# Density, refractive index at 193 nm and volume per atom of crystals that contain oxygen

Using SCAN in VASP, we computed the density, refractive index at 193 nm and volume per atom of 8 crystals that contain oxygen. The table summarizes what came out.

```
crystal     structure  density (g/cm³)  refractive index at 193 nm  volume per atom (Å³)
Ba3PbO4          Amm2              6.9                       1.689                20.475
LaAlO3           R-3c              6.6                       2.583                10.841
AgNbO3           P4mm              6.4                       1.627                12.817
Ba3SnO4          Amm2              6.1                       2.059                20.113
BaHfAs2O8       P-3m1              5.1                       2.353                16.092
BaTa2Bi2O9     I4/mmm              9.2                       2.197                13.618
MgSiO3           Cmcm              4.1                       1.974                 8.059
BaHfN2O8        P-3m1              4.9                       2.357                13.238
```

The refractive index at 193 nm spans a range from 1.627 for AgNbO3 up to 2.583 for LaAlO3. There is no clear connection here between volume per atom and refractive index at 193 nm.